# Computed ionisation energy, surface energy and minimum direct gap for a set of films that contain oxygen

The table below lists the ionisation energy, surface energy and minimum direct gap of 15 films that contain oxygen. All values were calculated with HSE06 in the unnamed code.

| crystal | crystal structure | film | ionisation energy (eV) | surface energy (J/m²) | minimum direct gap (eV) |
|---|---|---|---|---|---|
| Ba4P2O(110) | Cmce | 6.5 Å | 2.756 | 0.45 | 1.3 |
| GaBiO3(001) | Pcca | 9.9 Å | 5.152 | 1.33 | 2.9 |
| Ca2PtO4(100) | Pbam | 11.4 Å | 5.194 | 1.96 | 1.7 |
| Bi2SO2(100) | Pnnm | 3.8 Å | 5.529 | 0.29 | 2.6 |
| MgNiO3(0001) | R-3 | 4.5 Å | 5.647 | 1.05 | 3.4 |
| AlAgO2(10-10) | P6_3/mmc | 5.0 Å | 5.748 | 0.77 | 4.1 |
| ZnAlNO(100) | Pca2_1 | 11.0 Å | 6.186 | 1.63 | 3.1 |
| LaNbO4(101) | I4_1/a | 9.7 Å | 6.292 | 0.92 | 5.4 |
| MgGeO3(10-11) | R-3 | 4.1 Å | 6.397 | 1.21 | 4.7 |
| SrW2O6(010) | C2/m | 13.2 Å | 6.727 | 0.89 | 2.7 |
| CdSnO3(11-20) | R3c | 5.5 Å | 7.030 | 1.03 | 2.4 |
| MgTiO3(11-20) | R3c | 5.1 Å | 7.681 | 1.28 | 5.1 |
| NbBiO4(110) | Cmc2_1 | 3.8 Å | 7.878 | 0.31 | 4.4 |
| BaMoO4(001) | I4_1/a | 12.6 Å | 7.979 | 0.35 | 5.6 |
| Mg2V2O7(110) | C2/m | 10.1 Å | 8.640 | 0.49 | 4.6 |

In this table, a higher ionisation energy mostly goes along with a larger minimum direct gap. MgNiO3(0001) and CdSnO3(11-20) are one counterexample. The ionisation energy of CdSnO3(11-20) (7.030 eV) is higher than that of MgNiO3(0001) (5.647 eV), but the minimum direct gap of CdSnO3(11-20) (2.4 eV) is smaller than that of MgNiO3(0001) (3.4 eV).

Although ZnAlNO(100) and LaNbO4(101) are close in ionisation energy (6.186 eV and 6.292 eV), their minimum direct gap is clearly not the same, at 3.1 eV for ZnAlNO(100) and 5.4 eV for LaNbO4(101). The highest ionisation energy in the table belongs to Mg2V2O7(110) (8.640 eV), and the lowest to Ba4P2O(110) (2.756 eV).